For 13 crystals of space group P2/m that contain palladium we compute the density, lattice parameter b and lattice parameter a with PBEsol in Quantum ESPRESSO 7.5. The table gives the values.

```
crystal     density (g/cm³)   b (Å)  a (Å)
CoNi2Pd               10.10  2.5654  4.376
CoPd2Pt               13.99  2.7058  4.650
FeCoPd2               10.43  2.6760  4.514
NiPdTe2Se2             7.67  3.7902  4.979
FeNiPdPt              13.24  2.6862  4.500
Ni7Pd                  9.76  2.5182  4.308
NiPdSe4                7.32  3.6411  4.714
CoNiPd2               10.74  2.6480  4.469
AuPd                  16.00  2.8175  4.860
FeCoNiPd               9.81  2.6072  4.341
Cu2PdPtO4              9.36  2.9064  5.027
NiPdTe4                8.14  3.9357  5.089
Co2PdPbO4              9.11  2.9127  4.870
```

The lattice parameter b is largest for NiPdTe4, at 3.9357 Å, and smallest for Ni7Pd, at 2.5182 Å. In most cases a larger lattice parameter a comes with a larger lattice parameter b. A case that does not fit is the comparison of Cu2PdPtO4 (lattice parameter a 5.027 Å, lattice parameter b 2.9064 Å) with NiPdSe4 (lattice parameter a 4.714 Å, lattice parameter b 3.6411 Å), where the larger lattice parameter a is accompanied by a smaller lattice parameter b. The 6 crystals that contain cobalt have a mean lattice parameter b of 2.6859 Å, and the others have one of 3.1850 Å. The protocol does not test whether every crystal here can be made. Some are known only from calculations.